Density and volume per atom of crystals of space group Fdd2

We calculate the density and volume per atom of 14 crystals of space group Fdd2 with PET-MAD-S 1.6, using UPET 0.3.1, and collect the results in the table below. Unlike the other values, the mean atomic mass follows directly from the formula.

```
crystal  density (g/cm³)  volume per atom (Å³)  mean atomic mass (u)
TiP2S6             2.135                 26.11                  33.6
HfP2S6             2.901                 27.52                  48.1
Ag2S3              4.424                 23.42                  62.4
Sb2O3              4.474                 21.64                  58.3
SnSe2              4.851                 31.57                  92.2
TiAlAs             5.233                 15.84                  49.9
In2TeS             5.488                 29.45                  97.3
TiSiGe             5.543                 14.84                  49.5
ZrSiGe             6.072                 17.50                  64.0
LiPb               7.521                 23.64                 107.1
HfSiGe             9.172                 16.85                  93.1
TiWSn4             9.213                 21.22                 117.8
ZrHfN2            10.492                 11.78                  74.4
Au2O3             11.100                 13.22                  88.4
```

- Crystals with a higher density mostly have a smaller volume per atom.
- The tendency does not hold for In2TeS and Ag2S3. With 5.488 g/cm³ against 4.424 g/cm³, In2TeS has the higher density, yet its volume per atom (29.45 Å³) is larger than that of Ag2S3 (23.42 Å³).
- Although In2TeS has the larger volume per atom, it has the higher density. Its mean atomic mass of 97.3 u, against 62.4 u for Ag2S3, more than makes up for the extra volume.
- A nearly equal density (5.488 g/cm³ for In2TeS, 5.543 g/cm³ for TiSiGe) does not bring a similar volume per atom here, since the values are 29.45 Å³ and 14.84 Å³.